### Crystals of the Cu3Au type: density, lattice parameter a and formation energy

This table contains 9 crystals of the Cu3Au type. Their density, lattice parameter a and formation energy were not taken from experiment but calculated with HSE06 in the unnamed plane-wave code. The mean atomic mass listed in the table follows from the formula of each crystal rather than from the computed results.

```
crystal  mean atomic mass (u)  density (g/cm³)  a (Å)  formation energy (eV/atom)
AlCu3                    54.4              7.2   3.68                     -0.1868
CoCu3                    62.4              8.5   3.66                      0.0016
Cu3Ge                    65.8              8.6   3.71                     -0.0020
CoAg3                    95.6              9.5   4.05                      0.0731
VRu3                     88.5             11.1   3.75                     -0.0968
Fe3Pt                    90.7             11.2   3.78                     -0.2834
CoAu3                   162.5             16.3   4.04                     -0.0565
CoPt3                   161.0             18.3   3.88                     -0.3871
VIr3                    156.9             19.1   3.79                     -0.5959
```

A tendency is seen for the mean atomic mass to be higher where the density is higher. Against this tendency, the mean atomic mass of VIr3 (156.9 u) is lower than that of CoAu3 (162.5 u), even though the density of VIr3 (19.1 g/cm³) is higher than that of CoAu3 (16.3 g/cm³).

That CoAu3 is less dense than VIr3 while having heavier atoms is accounted for by the room each atom occupies, 16.5 Å³ compared with 13.6 Å³. Averaged over the 3 crystals that contain copper, the density is 8.1 g/cm³. For the other crystals the average is 14.2 g/cm³.